# Crystals that contain phosphorus and their calculated Debye temperature and effective electron mass

The Debye temperature and effective electron mass given below for 14 crystals that contain phosphorus come from calculations with r2SCAN in the unnamed plane-wave code.

```
crystal             elastic Debye temperature (K)  electron mass (mₑ)
In3AsP2 (I-4m2)                             282.9               0.049
NaScZn4P4 (P2/m)                            436.4               0.356
Na3P (ReO3 type)                            250.6               0.221
Sc2AsPO8 (I-4m2)                            664.3               0.903
Al4SbAs2P (P-42m)                           396.1               0.223
Al3CuP2Te2 (P-4m2)                          345.9               0.405
ZnSiP2 (P-4m2)                              514.7               0.376
Al3Ga2InP6 (P31m)                           453.6               0.314
AlP (wurtzite)                              559.5               0.322
TiSnP2N6 (Imm2)                             481.0               0.831
AlGa2In3P6 (P31m)                           367.6               0.162
PNO (I2_12_12_1)                            658.0               0.710
Al5AsP3N (Imm2)                             554.5               0.334
Ga4SbAsP2 (Amm2)                            361.8               0.076
```

- The highest Debye temperature in the table belongs to Sc2AsPO8, at 664.3 K, while Na3P has the lowest, at 250.6 K.
- On the whole, crystals with a higher Debye temperature also tend to have a larger effective electron mass, although the trend is not without exceptions.
- A counterexample is Al3Ga2InP6, whose Debye temperature (453.6 K) is higher than that of Al3CuP2Te2 (345.9 K) but whose effective electron mass (0.314 mₑ) is smaller than the value for Al3CuP2Te2 (0.405 mₑ).
- The same holds for AlP relative to TiSnP2N6, where the Debye temperature is higher for AlP (559.5 K versus 481.0 K) while the effective electron mass is smaller for AlP, at 0.322 mₑ against 0.831 mₑ.